# Volumes per atom for a set of crystals that contain yttrium

Below are volumes per atom of 11 crystals that contain yttrium. They come from SevenNet-0 calculations run in SevenNet 0.13.0. The mean atomic mass is not a result of the calculations. It follows from the formula.

<table>
<tr><th>crystal</th><th>structure</th><th>volume per atom (Å³)</th><th>mean atomic mass (u)</th></tr>
<tr><td>KYS2</td><td>R-3m</td><td>26.363</td><td>48</td></tr>
<tr><td>YTaNbAlO8</td><td>P2</td><td>11.926</td><td>43</td></tr>
<tr><td>YNbO4</td><td>I-4m2</td><td>15.289</td><td>41</td></tr>
<tr><td>RbYO2</td><td>R-3m</td><td>17.612</td><td>52</td></tr>
<tr><td>YSi</td><td>rock salt</td><td>24.795</td><td>58</td></tr>
<tr><td>YAl3N4</td><td>P3m1</td><td>12.431</td><td>28</td></tr>
<tr><td>YSc3In4N8</td><td>P3m1</td><td>15.749</td><td>50</td></tr>
<tr><td>Y5Mo2O12</td><td>C2/m</td><td>13.649</td><td>44</td></tr>
<tr><td>YScInN3</td><td>C2/m</td><td>13.174</td><td>48</td></tr>
<tr><td>Y5Ge3</td><td>P6_3/mcm</td><td>25.462</td><td>83</td></tr>
<tr><td>YPt2</td><td>cubic Laves</td><td>19.066</td><td>160</td></tr>
</table>

On the whole, the volume per atom follows the mean atomic mass upward. YPt2 and KYS2 go against the tendency. The mean atomic mass is higher for YPt2, at 160 u against 48 u. Its volume per atom is still smaller, at 19.066 Å³ against 26.363 Å³. For the 3 crystals that contain nitrogen, the mean volume per atom is 13.785 Å³. For the rest it is 19.270 Å³.